This covers 11 crystals of three elements. For each one the table gives Poisson's ratio, elastic constant C11 and Young's modulus, calculated with PET-MAD-S 1.6 in UPET.

```
crystal   structure  Poisson's ratio  C11 (GPa)  Young's modulus (GPa)
ScAlAs2       P-4m2           0.4135      99.17                   32.8
Hf2AlCu     Heusler           0.4092     175.75                   64.2
K2AgI3        P-3m1           0.3684      20.76                   13.6
MgZnSe2       P-6m2           0.3376      89.21                   54.4
LiAgCl2        R-3m           0.3360      54.85                   38.5
AlIn2P3       I-4m2           0.2795     123.85                   91.6
Mg3GaC        Pm-3m           0.2764     133.49                   96.8
TiVGe2         R-3m           0.2519     190.62                  162.9
GeSn6C5          R3           0.2508     208.89                  163.3
Si12GeSn        R3m           0.2454     152.67                  123.4
GaB4N5          R3m           0.1884     635.15                  573.0
```

The Poisson's ratio ranges from 0.1884 for GaB4N5 to 0.4135 for ScAlAs2. If you sort by Poisson's ratio, the Young's modulus mostly drops as you go. A higher Poisson's ratio tends to mean a lower Young's modulus. The trend breaks for Hf2AlCu and LiAgCl2. Their Poisson's ratios are 0.4092 and 0.3360, their Young's moduli 64.2 GPa and 38.5 GPa. So Hf2AlCu has the higher Poisson's ratio but a higher Young's modulus.